### Crystals that contain sulfur: minimum direct gap, transverse speed of sound and longitudinal speed of sound

For 15 crystals that contain sulfur, we calculated minimum direct gap, transverse speed of sound and longitudinal speed of sound with PBEsol, using VASP 6.6.1. The results are given in the following table.

| crystal | structure | minimum direct gap (eV) | transverse speed of sound (km/s) | longitudinal speed of sound (km/s) |
|---|---|---|---|---|
| ZrSiS4 | I4_1/amd | 1.7 | 3.6 | 6.6 |
| Ba2SrSO6 | Fm-3m | 3.6 | 3.3 | 5.9 |
| MgZnS2 | R3m | 2.4 | 2.8 | 5.7 |
| NbInS2O2 | P2_1 | 1.8 | 2.7 | 4.8 |
| MgCdSnS3 | P3m1 | 1.1 | 2.6 | 5.0 |
| HfSnS4 | P2_1 | 0.9 | 2.3 | 4.7 |
| BeHgS2 | P-4m2 | 1.1 | 2.3 | 4.5 |
| BeHgS2 | P3m1 | 0.8 | 2.2 | 4.3 |
| CsLiS | P6_3/mmc | 2.3 | 2.2 | 3.7 |
| ScAgS2 | P3m1 | 1.9 | 2.1 | 4.9 |
| Pb5Se4S | I4/mmm | 0.1 | 1.9 | 3.4 |
| MgCd3Se2S2 | Cmm2 | 1.2 | 1.9 | 4.1 |
| Mg2ZnHgTe3S | Pmm2 | 0.6 | 1.7 | 3.5 |
| Cs2PtS2 | Immm | 1.6 | 1.7 | 3.1 |
| Li3NbTe2S2 | Cmm2 | 1.2 | 1.3 | 2.4 |

The longitudinal speed of sound and the transverse speed of sound tend to rise together: a higher longitudinal speed of sound usually comes with a higher transverse speed of sound. Not every pair follows the rule. For ScAgS2 the longitudinal speed of sound is 4.9 km/s and for BeHgS2 (P-4m2) it is 4.5 km/s, yet the transverse speed of sound of ScAgS2 (2.1 km/s) is lower than that of BeHgS2 (P-4m2) (2.3 km/s).